Lattice parameter c, elastic constant C33 and shear modulus of crystals with the wurtzite structure

This entry collects lattice parameter c, elastic constant C33 and shear modulus for 6 crystals with the wurtzite structure. None of the values is measured: I calculated all of them in SIESTA with PBEsol.

```
crystal   c (Å)  C33 (GPa)  shear modulus (GPa)
InSb     7.5998         84                   20
AlSb     7.1811        111                   29
GaSb     7.1398        108                   30
AlAs     6.6116        147                   39
MgS      6.4472         70                   17
CdO      5.5860         93                   14
```

Where one crystal has a higher elastic constant C33 than another, its shear modulus is usually higher too. The tendency does not hold for AlSb and GaSb: with 111 GPa the elastic constant C33 of AlSb is higher than the 108 GPa of GaSb, while the shear modulus of AlSb, 29 GPa, is lower than that of GaSb, 30 GPa. I find the highest elastic constant C33 for AlAs and the lowest for MgS, at 147 GPa and 70 GPa respectively. In the series AlSb 111 GPa, GaSb 108 GPa, InSb 84 GPa a single element is replaced by the next one down its group each time, and each replacement lowers the elastic constant C33.